**A computational survey of minimum direct gap and mean nearest-neighbour distance in crystals that contain phosphorus**

Calculated values of the minimum direct gap and mean nearest-neighbour distance are presented for 15 crystals that contain phosphorus. The calculations were carried out with VASP at the PBE+D3(BJ) level.

\begin{tabular}{lrr}
\hline
crystal & minimum direct gap (eV) & mean nearest-neighbour distance (Å) \\
\hline
LiInPCl (R3m) & 1.50 & 2.4727 \\
AlB5P6 (P-62m) & 0.47 & 1.8932 \\
GaBP2 (R3m) & 1.23 & 2.0655 \\
SnPF (P3m1) & 0.90 & 2.5138 \\
AlGa7P8 (P-6m2) & 0.29 & 2.2504 \\
AlPS4 (I222) & 2.56 & 2.0957 \\
In2PBr (Pmn2\_1) & 0.93 & 2.6646 \\
HfPI (P3m1) & 1.99 & 2.6752 \\
AlPSe4 (I222) & 1.30 & 2.2660 \\
Zn2GeP2Cl2 (C2) & 0.48 & 2.3153 \\
GePbAsP (R3m) & 0.39 & 2.4425 \\
GaB5PN5 (Amm2) & 1.15 & 1.5042 \\
GaIn2AsP2 (P3m1) & 0.39 & 2.4712 \\
NaPBr4 (Cmcm) & 1.61 & 2.5316 \\
AlB5PN5 (Amm2) & 1.14 & 1.5010 \\
\hline
\end{tabular}

Across the table, the mean nearest-neighbour distance spans from 1.5010 Å in AlB5PN5 up to 2.6752 Å in HfPI. No clear relationship between the minimum direct gap and the mean nearest-neighbour distance emerges from this table. The synthesisability of all these crystals cannot be assessed from such calculations, and certain of them are known only as hypothetical structures.